The table lists the lattice parameter b and Poisson's ratio of 8 crystals of space group P1 that contain sulfur, calculated with PET-OMAD-S in UPET 0.3.1.

| crystal | b (Å) | Poisson's ratio |
|---|---|---|
| GaAg2BSe3S | 5.79 | 0.35 |
| SiGeSe2S2 | 6.11 | 0.23 |
| Pd4Te3Se4S | 6.29 | 0.38 |
| Cu3AgGe2S6 | 6.49 | 0.36 |
| CuAg3Ge2S6 | 6.70 | 0.38 |
| K3NaH4S4 | 8.18 | 0.36 |
| Mg4Te2SeS | 8.22 | 0.36 |
| Zn4Cd6Te3SeS6 | 8.28 | 0.34 |

The largest lattice parameter b in the table belongs to Zn4Cd6Te3SeS6 (8.28 Å), the smallest lattice parameter b to GaAg2BSe3S (5.79 Å). The table shows no clear relation between Poisson's ratio and lattice parameter b.